For 10 crystals that contain nitrogen, Fermi velocity and density of states near the Fermi level were computed with SCAN, using VASP 6.6.1, and are collected below. The geometries used here come from an earlier relaxation with PBEsol.

```json
[
  {"crystal": "HfTaCN (P4/mmm)", "mean Fermi velocity (×10⁵ m/s)": 9.38, "DOS within 0.2 eV of the Fermi level (states/eV per atom)": 0.305},
  {"crystal": "HfTaN2 (P-6m2)", "mean Fermi velocity (×10⁵ m/s)": 5.06, "DOS within 0.2 eV of the Fermi level (states/eV per atom)": 0.313},
  {"crystal": "TiNbCN (R3m)", "mean Fermi velocity (×10⁵ m/s)": 6.65, "DOS within 0.2 eV of the Fermi level (states/eV per atom)": 0.324},
  {"crystal": "TaN (rock salt)", "mean Fermi velocity (×10⁵ m/s)": 10.06, "DOS within 0.2 eV of the Fermi level (states/eV per atom)": 0.393},
  {"crystal": "HfNbN2 (P4/mmm)", "mean Fermi velocity (×10⁵ m/s)": 8.92, "DOS within 0.2 eV of the Fermi level (states/eV per atom)": 0.409},
  {"crystal": "MoN (NiAs type)", "mean Fermi velocity (×10⁵ m/s)": 7.31, "DOS within 0.2 eV of the Fermi level (states/eV per atom)": 0.444},
  {"crystal": "ZrMoN2 (R-3m)", "mean Fermi velocity (×10⁵ m/s)": 5.02, "DOS within 0.2 eV of the Fermi level (states/eV per atom)": 0.492},
  {"crystal": "Mo2N (R-3m)", "mean Fermi velocity (×10⁵ m/s)": 4.19, "DOS within 0.2 eV of the Fermi level (states/eV per atom)": 0.530},
  {"crystal": "WMoN2 (P3m1)", "mean Fermi velocity (×10⁵ m/s)": 3.87, "DOS within 0.2 eV of the Fermi level (states/eV per atom)": 0.610},
  {"crystal": "Ti2N (R-3m)", "mean Fermi velocity (×10⁵ m/s)": 3.24, "DOS within 0.2 eV of the Fermi level (states/eV per atom)": 0.754}
]
```

As a rule, though with exceptions, the Fermi velocity is lower in crystals whose density of states near the Fermi level is higher. An exception is HfNbN2 against HfTaN2. Its density of states near the Fermi level is higher (0.409 states/eV per atom against 0.313 states/eV per atom), yet its Fermi velocity is higher (8.92 ×10⁵ m/s against 5.06 ×10⁵ m/s).

Averaged over the 3 crystals that contain tantalum, the density of states near the Fermi level is 0.337 states/eV per atom. The remaining crystals average 0.509 states/eV per atom. Range of density of states near the Fermi level: from 0.305 states/eV per atom for HfTaCN up to 0.754 states/eV per atom for Ti2N.